# Density and volume per atom for a set of crystals of space group P6/mmm

Below are the density and volume per atom of 9 crystals of space group P6/mmm. The values are results of BLYP calculations carried out with the unnamed plane-wave code. The mean atomic mass given in the table is obtained from the formula, not from the calculations.

<table>
<tr><th>crystal</th><th>density (g/cm³)</th><th>mean atomic mass (u)</th><th>volume per atom (Å³)</th></tr>
<tr><td>Ir</td><td>20.249</td><td>192</td><td>15.76</td></tr>
<tr><td>Au</td><td>16.458</td><td>197</td><td>19.87</td></tr>
<tr><td>Ta</td><td>15.603</td><td>181</td><td>19.26</td></tr>
<tr><td>Pd</td><td>10.560</td><td>106</td><td>16.73</td></tr>
<tr><td>La</td><td>5.761</td><td>139</td><td>40.04</td></tr>
<tr><td>Ti</td><td>4.532</td><td>48</td><td>17.54</td></tr>
<tr><td>Ba</td><td>3.396</td><td>137</td><td>67.16</td></tr>
<tr><td>Al</td><td>2.423</td><td>27</td><td>18.49</td></tr>
<tr><td>Cs</td><td>1.563</td><td>133</td><td>141.21</td></tr>
</table>

With 20.249 g/cm³, Ir has the highest density in the table, while Cs has the lowest, 1.563 g/cm³. There is a tendency for the mean atomic mass to be higher in crystals whose density is higher.

This does not hold for Pd and Ba: Pd has the higher density of the two, 10.560 g/cm³ compared with 3.396 g/cm³, while its mean atomic mass of 106 u is lower than the 137 u of Ba. The lower density of Ba compared with Pd follows from the room its atoms occupy, 67.16 Å³ per atom against 16.73 Å³. This outweighs their higher mean mass.